The table below lists the calculated volume per atom and formation energy of 14 crystals that contain aluminium. All values were obtained with SevenNet-0 in SevenNet 0.13.0.

| crystal | structure | volume per atom (Å³) | formation energy (eV/atom) |
|---|---|---|---|
| NaAlO2 | P4_12_12 | 12.9 | -2.62 |
| Hf5Al2C3 | R-3m | 16.1 | -0.79 |
| Mg3AlInO6 | R3m | 12.3 | -2.29 |
| Al3NiRh2 | P4/mmm | 13.1 | -0.95 |
| SrZrAl2O6 | Imm2 | 10.6 | -3.06 |
| Ba3AlPO7 | P6_3mc | 18.4 | -2.83 |
| SrAl4 | I4/mmm | 22.3 | -0.24 |
| RbKAl2Br8 | Cmmm | 33.7 | -1.36 |
| Nb4AlTe8 | F-43m | 27.5 | -0.47 |
| AlSn | CsCl type | 22.8 | 0.15 |
| SrHfAl2O6 | R32 | 10.4 | -3.04 |
| AlAg3O3 | R32 | 15.2 | -0.81 |
| Al2GaF9 | P-3m1 | 12.7 | -3.19 |
| AlInAsP | Pm | 24.7 | -0.39 |

The formation energy ranges from -3.19 eV/atom for Al2GaF9 to 0.15 eV/atom for AlSn. A larger volume per atom usually goes along with a higher formation energy, although the pattern is not strict. The trend fails for RbKAl2Br8 against SrAl4: RbKAl2Br8 leads in volume per atom (33.7 Å³ against 22.3 Å³), but its formation energy is lower (-1.36 eV/atom against -0.24 eV/atom). Also at odds with the trend are Ba3AlPO7 and Al3NiRh2. The volume per atom of Ba3AlPO7, 18.4 Å³, is larger than that of Al3NiRh2, 13.1 Å³, whereas the formation energy of Ba3AlPO7, -2.83 eV/atom, is lower than the -0.95 eV/atom found for Al3NiRh2. Although their volumes per atom are almost equal (12.9 Å³ for NaAlO2, 13.1 Å³ for Al3NiRh2), the two differ markedly in formation energy, at -2.62 eV/atom and -0.95 eV/atom.